**Crystals of three elements: basal-plane product of resistivity and mean free path, shear modulus and transverse speed of sound**

For 10 crystals of three elements, the basal-plane product of resistivity and mean free path, shear modulus and transverse speed of sound were calculated with PBEsol, using the unnamed code. The results are collected in the table that follows.

| crystal | structure | basal-plane product of resistivity and mean free path (×10⁻¹⁶ Ω m²) | shear modulus (GPa) | transverse speed of sound (km/s) |
|---|---|---|---|---|
| AuPd2Sn | P3m1 | 10.0 | 15.3 | 1.1 |
| CdAg2Au | P-3m1 | 10.2 | 28.9 | 1.5 |
| NbAl2Ru | I-4m2 | 26.1 | 55.4 | 2.8 |
| Sc2GaCu | P4/mmm | 10.9 | 46.0 | 2.9 |
| NbRuGe | P-6m2 | 14.7 | 93.4 | 3.1 |
| AlRu3Mo2 | P4/mmm | 5.1 | 115.2 | 3.3 |
| NbAlCo2 | P4/mmm | 8.1 | 100.2 | 3.6 |
| Ta2VN3 | P-62m | 25.7 | 186.8 | 4.0 |
| Ta2NbC3 | P-3m1 | 7.3 | 227.8 | 4.3 |
| V2CN | P-6m2 | 14.6 | 107.0 | 4.5 |

The spread in basal-plane product of resistivity and mean free path is bounded by AlRu3Mo2, at 5.1 ×10⁻¹⁶ Ω m², and NbAl2Ru, at 26.1 ×10⁻¹⁶ Ω m². No consistent connection between shear modulus and basal-plane product of resistivity and mean free path can be read from these values.